Results for crystals that contain silicon: shortest interatomic distance and minimum direct gap

Below are the calculated shortest interatomic distance and minimum direct gap of 12 crystals that contain silicon. The calculations used PBE as implemented in the unnamed plane-wave code. The mean atomic mass in the table comes from the formula of each crystal rather than from the calculations.

| crystal | mean atomic mass (u) | shortest distance (Å) | minimum direct gap (eV) |
|---|---|---|---|
| CaAlSiH (P3m1) | 24.04 | 1.75 | 1.2 |
| SiS2 (I-42d) | 30.74 | 2.15 | 3.3 |
| SiC (P6_422) | 20.05 | 1.94 | 3.0 |
| Si3N4 (P6_3/m) | 20.04 | 1.74 | 4.5 |
| SiC (zinc blende) | 20.05 | 1.90 | 4.5 |
| SiC (P6_3mc) | 20.05 | 1.89 | 3.3 |
| Mg2Si (Fm-3m) | 25.56 | 2.76 | 1.8 |
| SiC (Pnma) | 20.05 | 1.84 | 3.0 |
| SiO2 (P3_121) | 20.03 | 1.62 | 6.0 |
| RuSi (P2_13) | 64.58 | 2.39 | 0.3 |
| SiC (Pm-3n) | 20.05 | 1.89 | 2.1 |
| ZnSiP2 (chalcopyrite) | 38.85 | 2.27 | 1.4 |

Crystals with a higher mean atomic mass tend to have a larger shortest interatomic distance as well, though not in every case. The tendency does not hold for CaAlSiH and SiC (P6_422). Although the mean atomic mass of CaAlSiH is higher (24.04 u compared with 20.05 u), its shortest interatomic distance of 1.75 Å is smaller than the 1.94 Å of SiC (P6_422). The same kind of deviation appears for ZnSiP2 and Mg2Si. With 38.85 u, ZnSiP2 has the higher mean atomic mass of the two (against 25.56 u for Mg2Si), and yet its shortest interatomic distance of 2.27 Å is smaller than the value of 2.76 Å for Mg2Si. The shortest interatomic distance ranges from 1.62 Å for SiO2 to 2.76 Å for Mg2Si.